# Crystals that contain oxygen, volume per atom and density

This table holds calculated volume per atom and density for 18 crystals that contain oxygen. The method was vdW-DF2, and the program was SIESTA.

```
crystal,structure,volume per atom (Å³),density (g/cm³)
Ba2TaBiO6,R-3,17.185,7.3
SrHfO3,cubic perovskite,14.794,7.1
LiTaO3,R-3c,11.279,6.9
Ba2TaBiO6,Pmm2,19.042,6.6
BaSrZrHfO6,Pmmm,15.389,6.4
HfIn2SiO7,Cm,14.677,5.6
Li2TaNbO6,R3,11.346,5.6
WMoO6,Amm2,14.960,5.2
ZnSnO2,P4mm,18.290,4.9
Sr2ZrTiO6,Pmna,13.920,4.9
Zn2As2O7,C2/m,13.113,4.5
LiNbO3,R3c,11.422,4.3
NaNbO3,R3c,12.826,4.2
Mg2Zn3O5,R3m,12.883,4.2
Mg3Zn5O8,Amm2,13.508,4.1
NaICl2O2,Cmcm,21.989,3.2
K2O,antifluorite,23.095,2.3
NaCNO,R3m,14.347,1.9
```

The largest volume per atom is that of K2O, at 23.095 Å³, and the smallest is that of LiTaO3, at 11.279 Å³. Density and volume per atom show no clear relation in this table. The density is obtained by dividing the mean atomic mass (u) by the volume per atom (Å³) and multiplying by 1.6605 to get g/cm³. For the 3 crystals that contain lithium, the volume per atom averages 11.349 Å³. The remaining crystals average 16.001 Å³.